**Films that contain zinc: calculated electron affinity, ionisation energy and band gap**

Using r2SCAN calculations run in VASP, the electron affinity, ionisation energy and band gap were determined for 18 films that contain zinc. The results are shown below. All structures entering these calculations had previously been relaxed with PBEsol.

| crystal | crystal structure | film | electron affinity (eV) | ionisation energy (eV) | band gap (eV) |
|---|---|---|---|---|---|
| TiZnO3(0001) | R-3 | 9.2 Å | 3.2 | 6.738 | 3.551 |
| Mg2Zn2SeS3(11-20) | P3m1 | 9.8 Å | 3.1 | 6.208 | 3.128 |
| MgZnSeS(11-20) | R3m | 6.0 Å | 3.1 | 6.146 | 3.029 |
| Mg2ZnO3(001) | I4/mmm | 6.3 Å | 2.0 | 4.745 | 2.734 |
| Sr2ZnWO6(010) | P2_1/c | 8.4 Å | 3.5 | 6.052 | 2.568 |
| ZnCd3Te4(010) | Cm | 6.8 Å | 3.3 | 5.665 | 2.348 |
| ZnSe(110) | zinc blende | 12.0 Å | 3.6 | 5.950 | 2.313 |
| MgZnPI(11-20) | P3m1 | 8.5 Å | 3.7 | 5.785 | 2.056 |
| Zn6Te5Se(100) | C2 | 19.1 Å | 3.4 | 5.439 | 2.002 |
| ZnCd2Te2S(11-20) | P3m1 | 8.6 Å | 3.7 | 5.641 | 1.939 |
| MgZnHg3Te5(100) | Imm2 | 4.5 Å | 3.6 | 5.379 | 1.805 |
| Zn3CdO4(11-20) | P3m1 | 6.6 Å | 4.7 | 6.143 | 1.487 |
| MgZnO2(100) | Pmmn | 9.0 Å | 3.6 | 4.998 | 1.358 |
| SrZnNF(100) | P4/nmm | 5.5 Å | 2.5 | 3.504 | 0.991 |
| LiZn2CuP2(110) | – | 8 Å, Cu at the surface | 3.7 | 4.665 | 0.950 |
| CaZn2SbAs(11-20) | P3m1 | 6.4 Å | 3.4 | 4.264 | 0.837 |
| K4ZnAs2(11-20) | R-3m | 5.7 Å | 1.3 | 2.084 | 0.782 |
| ZnSnBi2(11-20) | R3m | 4.6 Å | 4.1 | 4.541 | 0.438 |

The ionisation energy and the band gap broadly rise together. Where the ionisation energy is higher, the band gap is usually larger too. Comparing Zn3CdO4(11-20) with Mg2ZnO3(001) shows a departure from the tendency: Zn3CdO4(11-20) has the higher ionisation energy (6.143 eV versus 4.745 eV) but the smaller band gap (1.487 eV versus 2.734 eV). Separating the table into the 3 crystals that contain sulfur and the rest gives mean values of the band gap of 2.699 eV and 1.748 eV respectively.